# Computed mean nearest-neighbour distance and formation energy for a set of crystals of space group P6_3/mcm

We compute the mean nearest-neighbour distance and formation energy of 17 crystals of space group P6_3/mcm with PBEsol, using GPAW, and collect the results in the table below. The mean atomic mass column reflects the composition only and is not a result of the calculations.

| crystal | mean nearest-neighbour distance (Å) | mean atomic mass (u) | formation energy (eV/atom) |
|---|---|---|---|
| Ta5As6 | 2.58 | 123 | -0.2417 |
| Ti5Ge3 | 2.57 | 57 | -0.7671 |
| Ta5Ge3 | 2.63 | 140 | -0.3418 |
| Ta5C6 | 2.19 | 89 | -0.1995 |
| Zr3W2Si3 | 2.66 | 91 | -0.7105 |
| Ti3W2Si3 | 2.53 | 74 | -0.6304 |
| Y5Si3 | 2.92 | 66 | -0.7742 |
| Nb5As6 | 2.58 | 83 | -0.4265 |
| Nb5C6 | 2.19 | 49 | -0.1464 |
| Y5Sn3 | 3.08 | 100 | -0.8380 |
| Hf3W2Si3 | 2.64 | 123 | -0.6692 |
| W5Ge3 | 2.55 | 142 | 0.2360 |
| Y5Pb3 | 3.11 | 133 | -0.6760 |
| Y5Bi3 | 3.10 | 134 | -0.8287 |
| Zr3Ta2Si3 | 2.69 | 90 | -0.8402 |
| Y5Ge3 | 2.93 | 83 | -0.8858 |
| Ta5P6 | 2.49 | 99 | -0.6190 |

The mean nearest-neighbour distance and the formation energy run in opposite directions: where the mean nearest-neighbour distance is larger, the formation energy is usually lower. One exception is Y5Pb3: its mean nearest-neighbour distance is larger than that of Zr3Ta2Si3 (3.11 Å against 2.69 Å), yet its formation energy is higher (-0.6760 eV/atom against -0.8402 eV/atom). Nb5As6 and W5Ge3 have nearly the same mean nearest-neighbour distance (2.58 Å and 2.55 Å) but clearly different formation energy (-0.4265 eV/atom and 0.2360 eV/atom).